Data on crystals that contain tin: maximum zone-centre phonon frequency without LO shift and volume per atom

Calculations with PET-MAD-S 1.6 in UPET gave the maximum zone-centre phonon frequency without LO shift and volume per atom listed here for 10 crystals that contain tin.

```
crystal,structure,"max. phonon at Γ, no LO shift (cm⁻¹)",volume per atom (Å³)
CsRbSnI5Br,Imm2,185,42.888
Ta2GeSn,P-6m2,226,27.303
Si5SnAs8,Pm,436,24.212
Si2GeSn,Pmm2,453,24.124
Sn4SeS7,R3m,321,24.006
ZnAu2SnS4,I-42m,309,22.438
SnPbBr2F2,P4mm,267,22.044
Sn5C3,Pmm2,592,19.551
TiSi4SnC4,P3m1,912,13.209
WGe2SnO8,Cmm2,781,10.609
```

A larger volume per atom is, as a rule, accompanied by a lower maximum zone-centre phonon frequency without LO shift. The tendency does not hold for Si5SnAs8 and SnPbBr2F2. Although the volume per atom of Si5SnAs8, 24.212 Å³, is larger than that of SnPbBr2F2, 22.044 Å³, its maximum zone-centre phonon frequency without LO shift of 436 cm⁻¹ is higher than the 267 cm⁻¹ of SnPbBr2F2.